### Calculated formation energy and elastic constant C44 for crystals that contain copper

For 12 crystals that contain copper, formation energy and elastic constant C44 were calculated with PET-OMat-S using UPET 0.3.1. The results are listed below. The mean atomic mass column is derived from the formula and was not calculated.

```
crystal    structure  mean atomic mass (u)  formation energy (eV/atom)  C44 (GPa)
CuIr2         P4/mmm                149.33                        0.82        148
AlCu3Pt4      I4/mmm                124.74                       −0.44         92
TaCu         WC type                122.25                        0.25         55
NiCu3Pt2       P-3m1                106.58                       −0.07         54
AlCuAg2        I-4m2                 76.57                       −0.05         43
Cu3Au3Sn2      P-6m2                127.37                        0.00         43
Zn2Cu5          R-3m                 64.07                       −0.03         37
TiCu         WC type                 55.71                        0.09         23
CuAuPdSn        P3m1                121.41                       −0.05         23
Li3Cu5          P3m1                 42.32                        0.01         16
Al5Cu           R-3c                 33.08                        0.01          5
Cu5Pt           R-3m                 85.47                        0.33          0
```

The table shows a tendency for mean atomic mass to be higher where elastic constant C44 is higher. AlCuAg2 and CuAuPdSn do not fit this pattern. Elastic constant C44 is higher for AlCuAg2 (43 GPa against 23 GPa), while its mean atomic mass is lower (76.57 u against 121.41 u).

TiCu and Cu5Pt also break the tendency. TiCu has the higher elastic constant C44 of the two, 23 GPa against 0 GPa, but its mean atomic mass of 55.71 u is lower than the 85.47 u of Cu5Pt. Values of elastic constant C44 range from 0 GPa for Cu5Pt to 148 GPa for CuIr2.